This table covers 8 crystals that contain manganese. It gives their net spin moments per atom, calculated with PBEsol. The program was FLEUR. Unlike the other columns, the mean atomic mass follows from the formula.

\begin{tabular}{lrrr}
\hline
crystal & structure & net moment per atom (μB) & mean atomic mass (u) \\
\hline
MnNi & Amm2 & 0.000 & 56.82 \\
MnP & NiAs type & 0.559 & 42.96 \\
MnP & Pnma & 0.636 & 42.96 \\
MnZn3 & P6\_3/mmc & 0.734 & 62.77 \\
MnNi9PdPt & P4mm & 0.788 & 73.72 \\
Mn3As & Pm-3n & 0.831 & 59.93 \\
MnFeGe & P6\_3/mmc & 0.908 & 61.14 \\
Mn2FeNi4Pd & P-4m2 & 1.469 & 63.36 \\
\hline
\end{tabular}

Of all entries, Mn2FeNi4Pd has the largest net spin moment per atom: 1.469 μB. At the other end is MnNi, with 0.000 μB. The net spin moment per atom and the mean atomic mass tend to rise together. A larger net spin moment per atom usually comes with a higher mean atomic mass. Compare Mn3As and MnZn3. The net spin moment per atom of Mn3As is larger: 0.831 μB against 0.734 μB. But its mean atomic mass is lower: 59.93 u against 62.77 u.